**Crystals that contain scandium: band gap, effective electron mass and Debye temperature**

All 10 crystals that contain scandium in the table were run through the unnamed plane-wave code with PBEsol to obtain their band gap, effective electron mass and Debye temperature.

| crystal | structure | band gap (eV) | electron mass (mₑ) | elastic Debye temperature (K) |
|---|---|---|---|---|
| ScAl2In3N6 | Cm | 1.124 | 0.2 | 477 |
| ScGa5N6 | R3 | 2.188 | 0.2 | 563 |
| ScZn2Al2InO8 | C2/m | 2.718 | 0.3 | 595 |
| ScInO3 | Cm | 2.407 | 0.3 | 403 |
| ScInN2 | Pmn2_1 | 1.525 | 0.3 | 403 |
| Sc2GaInO6 | P-6m2 | 2.366 | 0.4 | 519 |
| YSc2InO6 | R3 | 3.878 | 0.5 | 522 |
| LaSc2S4Br | P4/mmm | 0.682 | 0.7 | 242 |
| YScAg2S4 | Cmm2 | 0.991 | 1.2 | 328 |
| MgSc2GeO6 | P2_1/c | 4.410 | 1.6 | 683 |

Looking down the Debye temperature column, the values run from 242 K for LaSc2S4Br to 683 K for MgSc2GeO6. On the whole, Debye temperature and band gap rise together. Where the Debye temperature is higher, the band gap is mostly larger too. Compared with ScInO3, ScGa5N6 has a higher Debye temperature, 563 K against 403 K, and nevertheless a smaller band gap, 2.188 eV against 2.407 eV. Sc2GaInO6 and YSc2InO6 have nearly the same Debye temperature (519 K and 522 K), but their band gap differs clearly: 2.366 eV against 3.878 eV. The 5 crystals that contain oxygen have a mean Debye temperature of 544 K, against 403 K for the rest.